Ionisation energy, minimum direct gap and electron affinity of films that contain gallium: calculated values

Calculations were carried out with GPAW at the LDA level for 10 films that contain gallium. The ionisation energy, minimum direct gap and electron affinity obtained are listed below. The crystal structures had been relaxed beforehand with r2SCAN.

| crystal | crystal structure | film | ionisation energy (eV) | minimum direct gap (eV) | electron affinity (eV) |
|---|---|---|---|---|---|
| Ga2O3(0001) | R-3c | 11.2 Å | 7.01 | 2.827 | 4.23 |
| LiGaO2(010) | Pna2_1 | 9.6 Å | 6.79 | 2.806 | 3.98 |
| Li3AlGa2Se3S3(010) | Cm | 11.0 Å | 5.95 | 2.206 | 3.93 |
| Al3Ga2P5(010) | Cm | 3.9 Å | 6.07 | 2.172 | 3.99 |
| GaAlAs2(11-20) | P3m1 | 8.0 Å | 5.46 | 1.712 | 3.98 |
| GaInAs2(11-20) | P3m1 | 4.1 Å | 5.64 | 1.693 | 3.96 |
| Ga2Te5(100) | I4/m | 7.9 Å | 5.57 | 1.235 | 4.35 |
| Ga4InP5(010) | Cm | 5.8 Å | 5.59 | 0.780 | 5.14 |
| AlGa2As3(100) | Imm2 | 6.0 Å | 5.37 | 0.746 | 5.08 |
| GaIn2SbAs2(010) | Imm2 | 6.4 Å | 4.69 | 0.691 | 4.43 |

- The extremes of the ionisation energy are given by Ga2O3(0001) with 7.01 eV at the upper end and by GaIn2SbAs2(010) with 4.69 eV at the lower end.
- Where the ionisation energy is higher, the minimum direct gap is mostly larger too.
- Not every pair fits. For Ga4InP5(010) the ionisation energy is 5.59 eV and the minimum direct gap is 0.780 eV. For GaAlAs2(11-20) they are 5.46 eV and 1.712 eV. The minimum direct gap of Ga4InP5(010) is smaller, although its ionisation energy is higher.
- Although GaInAs2(11-20) and Ga4InP5(010) have almost equal ionisation energies (5.64 eV and 5.59 eV), a clear difference in the minimum direct gap is found, with 1.693 eV against 0.780 eV.
- The 4 crystals that contain arsenic have a mean ionisation energy of 5.29 eV, while the mean for the others is 6.16 eV.